This table holds calculated densities for 18 crystals of two elements. The method was AM05, run in VASP. The mean atomic mass is not a calculated result. It follows directly from the formula.

```
crystal,structure,mean atomic mass (u),density (g/cm³)
PtRh,rock salt,149.00,15.04
VS2,CdI2 type,38.35,3.74
FeO,rock salt,35.92,6.23
CdTe,zinc blende,120.00,5.74
BaSn5,P6/mmm,121.81,6.92
InPd,rock salt,110.62,9.36
TiSi2,Fddd,34.68,4.21
AlCl,rock salt,31.22,1.93
CuPd,CsCl type,84.98,10.88
Cu3Au,Cu3Au type,96.90,12.59
CuPt,P4/nmm,129.31,16.30
ZrS,rock salt,61.64,5.96
YSb,rock salt,105.33,6.10
IrW,Pmma,188.03,21.30
FeSi2,P4/mmm,37.34,5.11
SnO2,rutile,50.24,6.83
CdS,wurtzite,72.23,4.78
InPd,CsCl type,110.62,10.75
```

Here mean atomic mass and density mostly rise together. A higher mean atomic mass usually comes with a higher density. CdTe and CuPd break the pattern. With 120.00 u against 84.98 u, CdTe has the higher mean atomic mass. Its density of 5.74 g/cm³ is lower than the 10.88 g/cm³ of CuPd. Why is CdTe less dense than CuPd, despite heavier atoms? Each atom takes up 34.7 Å³, against 13.0 Å³. The extra room outweighs the extra mass. Density is mass per atom divided by volume per atom. Split the table in two. The 3 crystals that contain copper have a mean density of 13.26 g/cm³. The others have a mean of 7.60 g/cm³.